## Calculated maximum shift of a host atom and maximum gap near the Fermi level of point defects in crystals that contain boron

Calculations with r2SCAN in GPAW 26.7.0 gave the maximum shift of a host atom and maximum gap near the Fermi level of 6 point defects in crystals that contain boron, which are collected in this table.

| crystal | crystal structure | defect | max. shift of a host atom (Å) | max. gap near the Fermi level (eV) |
|---|---|---|---|---|
| AlBN2 | R3m | Al vacancy (site 2 of 2), cell of 31 atoms | 0.15 | 3.123 |
| Ga2BAs3 | P3m1 | B interstitial, cell of 25 atoms | 0.74 | 0.458 |
| B | R-3m | B vacancy (6-fold site), cell of 47 atoms | 0.24 | 0.528 |
| GaB5As6 | Pmm2 | Ga-on-As antisite (site 3 of 4), cell of 24 atoms | 0.08 | 0.321 |
| B6P | R-3m | B vacancy (next to 6 B), cell of 27 atoms | 0.25 | 0.734 |
| B2PN | P-4m2 | P-on-N antisite, cell of 32 atoms | 0.26 | 0.805 |

The maximum shift of a host atom and the maximum gap near the Fermi level appeared unrelated across the table. The calculated maximum gap near the Fermi level was largest for the Al vacancy in AlBN2 (3.123 eV) and smallest for the Ga-on-As antisite in GaB5As6 (0.321 eV).